## A comparison of formation energy, mean nearest-neighbour distance and density among crystals that contain cobalt

For each of 19 crystals that contain cobalt, we calculated the formation energy, mean nearest-neighbour distance and density with r2SCAN, using the unnamed plane-wave code.

```
crystal	structure	formation energy (eV/atom)	mean nearest-neighbour distance (Å)	density (g/cm³)
ZrCoF6	Fm-3m	-3.2820	2.01	3.4
VCoSi	half-Heusler	-0.5425	2.33	5.9
CoSbO3	P4mm	-1.0694	1.94	7.0
Al3GaCo4	Im-3m	-0.4538	2.45	7.1
MnAlCo2	Heusler	-0.3797	2.45	7.3
CoNi2B3	Cmcm	-0.2563	1.93	7.4
Al6Co2RhRu3	Cmmm	-0.7352	2.52	7.5
CoPdO2	R-3m	-1.0773	1.92	8.0
CoCuGe2	Pmn2_1	0.0466	2.35	8.1
Co3Mo3Si2Sn2	Pm	0.0160	2.37	8.3
Zr4Co7Ge6	Im-3m	-0.5417	2.50	8.4
V2CoRhGe2	Pmn2_1	-0.3164	2.41	8.4
FeCoRuGe	P3m1	-0.2101	2.48	9.6
Ti3Al3CoIr2Ru3	Imm2	-0.9751	2.58	9.9
ThCo2Ge2	P4/nmm	-0.5308	2.53	10.0
ThCoSn	P-62m	-0.4516	2.83	10.8
Th3Co3Sn2Pb	Amm2	-0.3839	2.80	11.4
Co4W	I4/m	0.1122	2.44	12.1
TaAlCoPt	P4mm	-0.6073	2.54	13.9
```

At the two ends of the mean nearest-neighbour distance range stand ThCoSn, at the top with 2.83 Å, and CoPdO2, at the bottom with 1.92 Å. In this set, a higher density generally comes with a larger mean nearest-neighbour distance, although the relation is not strict. Compare Co4W and Al6Co2RhRu3. The density of Co4W (12.1 g/cm³) is higher than that of Al6Co2RhRu3 (7.5 g/cm³), but the mean nearest-neighbour distance of Co4W (2.44 Å) is smaller than that of Al6Co2RhRu3 (2.52 Å). Compare CoSbO3 (density 7.0 g/cm³, mean nearest-neighbour distance 1.94 Å) with Al3GaCo4 (density 7.1 g/cm³, mean nearest-neighbour distance 2.45 Å). The density nearly agrees, while the mean nearest-neighbour distance does not.